The table lists volume per atom and density for 15 crystals of space group Pm. I calculated all values with PET-OMat-S in UPET 0.3.1.

```
crystal       volume per atom (Å³)  density (g/cm³)
Mn3Fe2Ni4Pt3                  12.0           12.635
Ni6Ir2Si3Ge                   12.1           10.181
TiPtIr2Si4                    15.3           10.040
Ti4CoPt3Si8                   15.3            7.196
ZrHf2SiO8                     11.6            7.196
La3LuO6                       16.0            7.116
VNi2PtSi4                     13.9            7.083
Hf2Si2GeSnN8                  14.0            6.077
Mg2Hg2TeSe2S                  29.3            5.428
Zr3TiZnAl3                    18.4            5.279
AlIn5SbAs4P                   29.0            5.022
Mg2ZnCdO4                     13.4            4.506
Mn3ZnSe3S                     24.5            4.229
AlGa2In3P6                    23.5            4.101
NbSbTe5                       51.8            3.907
```

Mn3Fe2Ni4Pt3 has the highest density in the table, 12.635 g/cm³. NbSbTe5 has the lowest, 3.907 g/cm³. The density and the volume per atom tend to move in opposite directions here. La3LuO6 and Mg2ZnCdO4 go against this. La3LuO6 has the higher density (7.116 g/cm³ against 4.506 g/cm³), yet its volume per atom is larger: 16.0 Å³ against 13.4 Å³. La3LuO6 is denser than Mg2ZnCdO4 even though its volume per atom is larger. Its atoms are heavier on average (69 u against 36 u). Since density is mean atomic mass over volume per atom, that accounts for the difference. I split the table: 3 crystals contain nickel, with a mean density of 9.966 g/cm³. The rest have a mean of 5.841 g/cm³. Calculations of this kind do not show whether all of these crystals can be made. Some exist only on paper.